For 14 crystals of space group Pm that contain nitrogen, the volume per atom, lattice parameter b and minimum direct gap were computed with PBE. The program used was Quantum ESPRESSO. The table summarises the results. We should point out that the mean atomic mass is simply obtained from the formula and was not calculated. Because PBE usually gives slightly larger volumes than are measured, the densities it gives are slightly too low.

| crystal | volume per atom (Å³) | b (Å) | minimum direct gap (eV) | mean atomic mass (u) |
|---|---|---|---|---|
| AlGaB2N4 | 8.6 | 2.89 | 4.01 | 22 |
| Al7BN8 | 10.0 | 3.08 | 3.93 | 19 |
| ScAl7N8 | 11.1 | 3.17 | 3.89 | 22 |
| GaAl3N4 | 10.9 | 3.15 | 3.40 | 26 |
| ScAl2BN4 | 10.3 | 3.13 | 3.21 | 21 |
| Sc2AlGaN4 | 12.7 | 3.35 | 2.69 | 30 |
| HfSi2N4 | 12.6 | 3.09 | 2.55 | 42 |
| Al7InN8 | 11.2 | 3.18 | 2.55 | 26 |
| Al2BAsN4 | 9.8 | 2.89 | 2.36 | 24 |
| Nb3Ga3N8 | 14.3 | 3.35 | 2.02 | 43 |
| Zr3Si3N8 | 13.6 | 3.18 | 1.97 | 34 |
| YAl2InN4 | 13.5 | 3.38 | 1.64 | 39 |
| YGa3N4 | 13.3 | 3.37 | 1.46 | 44 |
| GeSn5N8 | 16.3 | 3.41 | 0.16 | 56 |

If we separate the 4 crystals that contain boron from the rest, we find an average lattice parameter b of 3.00 Å for this group and 3.26 Å for the remaining crystals. Broadly speaking, the volume per atom increases with the lattice parameter b in this set, so that a larger lattice parameter b generally means a larger volume per atom. The trend does not hold for ScAl7N8 and HfSi2N4. Although the lattice parameter b of ScAl7N8 is larger (3.17 Å compared with 3.09 Å), its volume per atom of 11.1 Å³ is smaller than the 12.6 Å³ of HfSi2N4. Another exception is found when Sc2AlGaN4 is compared with Zr3Si3N8. The lattice parameter b of Sc2AlGaN4 is larger, at 3.35 Å compared with 3.18 Å for Zr3Si3N8, but its volume per atom of 12.7 Å³ is smaller than the value of 13.6 Å³ for Zr3Si3N8.